**Effective electron mass, formation energy and band gap across crystals of space group P4/nmm, computed values**

The values in the table are computed ones: the effective electron mass, formation energy and band gap of 10 crystals of space group P4/nmm, from r2SCAN+rVV10 runs in VASP 6.6.1.

| crystal | electron mass (mₑ) | formation energy (eV/atom) | band gap (eV) |
|---|---|---|---|
| MgSnSe2 | 0.48 | -0.680 | 0.47 |
| MgSnS2 | 0.59 | -0.859 | 0.72 |
| CdGeO2 | 0.57 | -0.944 | 1.57 |
| SnPbBr4 | 0.33 | -0.993 | 1.43 |
| CdPbO2 | 0.47 | -1.149 | 1.55 |
| CdSnO2 | 0.45 | -1.183 | 1.01 |
| SnPbCl4 | 0.37 | -1.206 | 2.09 |
| MgGeO2 | 0.41 | -1.795 | 1.05 |
| MgPbO2 | 0.44 | -1.966 | 2.27 |
| SnPbF4 | 0.64 | -2.545 | 3.61 |

The largest band gap belongs to SnPbF4 (3.61 eV), the smallest band gap to MgSnSe2 (0.47 eV). Most crystals with a higher formation energy show a smaller band gap, but this holds as a tendency rather than a rule. The tendency does not hold for CdGeO2 and CdSnO2. The formation energy of CdGeO2 is higher, -0.944 eV/atom compared with -1.183 eV/atom, but its band gap, 1.57 eV, is larger than that of CdSnO2, 1.01 eV.